Scope: 7 point defects in crystals that contain cobalt. Quantities: defect formation energy, maximum shift of a host atom and outward shift of the neighbours. All were calculated with SevenNet-l3i5 in SevenNet.

```
crystal	crystal structure	defect	defect formation energy (eV)	max. shift of a host atom (Å)	mean outward shift of neighbours (Å)
Co2NiSi6	P-3m1	Si-on-Co antisite, cell of 36 atoms	2.787	0.13	0.12
CoSb3	Im-3	Sb-on-Co antisite, cell of 32 atoms	2.145	0.43	0.34
TiAlCo2	P4/mmm	Co-on-Ti antisite, cell of 32 atoms	0.748	0.10	-0.02
Co2Ni3PtSi6	Pm	Co-on-Si antisite (site 2 of 6), cell of 24 atoms	0.647	0.25	0.00
Li3CoN2	Ibam	Li vacancy (next to 1 Co, 5 Li and 4 N), cell of 23 atoms	0.647	0.27	-0.09
Co3NiSi8	Cmmm	Ni-on-Si antisite (next to 2 Co and 2 Ni), cell of 24 atoms	0.578	0.12	0.09
Al2CoAg	P4/mmm	Ag vacancy, cell of 31 atoms	0.101	0.21	-0.07
```

Knowing the maximum shift of a host atom of a crystal in this table does not help predict its defect formation energy. The maximum shift of a host atom ranges from 0.10 Å for the Co-on-Ti antisite in TiAlCo2 to 0.43 Å for the Sb-on-Co antisite in CoSb3.

The defect energies assume neutral defects. Atoms added or removed come from or go to the pure elements.